For 10 films with (100) faces, the electron affinity, band gap and ionisation energy were computed with SCAN in VASP. The table shows them. The structures used here were relaxed beforehand with PBEsol.

| crystal | crystal structure | film | electron affinity (eV) | band gap (eV) | ionisation energy (eV) |
|---|---|---|---|---|---|
| LiBiTeSe(100) | Pmn2_1 | 4.5 Å | 3.7 | 1.38 | 5.0 |
| Al3Sb2P(100) | Cmc2_1 | 12.5 Å | 3.9 | 1.44 | 5.4 |
| MgZnO2(100) | Pmn2_1 | 9.8 Å | 3.4 | 2.56 | 6.0 |
| NbNO(100) | I4_1md | 3.9 Å | 4.9 | 2.19 | 7.1 |
| AlIn2Cu3O6(100) | C2/m | 21.1 Å | 5.5 | 0.44 | 5.9 |
| RbNaLi2O2(100) | Pmn2_1 | 6.9 Å | 1.2 | 1.78 | 3.0 |
| Bi2SO2(100) | I4/mmm | 3.8 Å | 3.4 | 1.83 | 5.2 |
| RbGeCl3(100) | P2_1/m | 21.9 Å | 2.0 | 4.06 | 6.1 |
| Mg4ZnO5(100) | C2/m | 12.9 Å | 3.9 | 0.47 | 4.4 |
| SiO2(100) | P4_12_12 | 5.0 Å | 2.6 | 6.37 | 9.0 |

The band gap is largest for SiO2(100) (6.37 eV) and smallest for AlIn2Cu3O6(100) (0.44 eV). There is a tendency for the ionisation energy to be higher in crystals whose band gap is larger. An exception is RbNaLi2O2(100): its band gap is larger than that of AlIn2Cu3O6(100) (1.78 eV against 0.44 eV), yet its ionisation energy is lower (3.0 eV against 5.9 eV).